**Computed density and density of states near the Fermi level for elemental crystals**

Here we look at 7 elemental crystals. For each one, the density and density of states near the Fermi level were computed with PBEsol, using SIESTA, and the results are collected in the table.

| crystal | structure | density (g/cm³) | DOS within 0.2 eV of the Fermi level (states/eV per atom) |
|---|---|---|---|
| Mo | bcc | 10.3 | 0.617 |
| W | hcp | 19.0 | 0.993 |
| Nb | hcp | 8.5 | 1.354 |
| V | hcp | 6.3 | 1.713 |
| Sc | bcc | 3.2 | 2.478 |
| Mg | fcc | 1.8 | 0.463 |
| Sc | R-3m | 3.1 | 1.847 |

Knowing the density of a crystal in this table tells you little about its density of states near the Fermi level. For density of states near the Fermi level, the table runs from 0.463 states/eV per atom for Mg up to 2.478 states/eV per atom for Sc (bcc).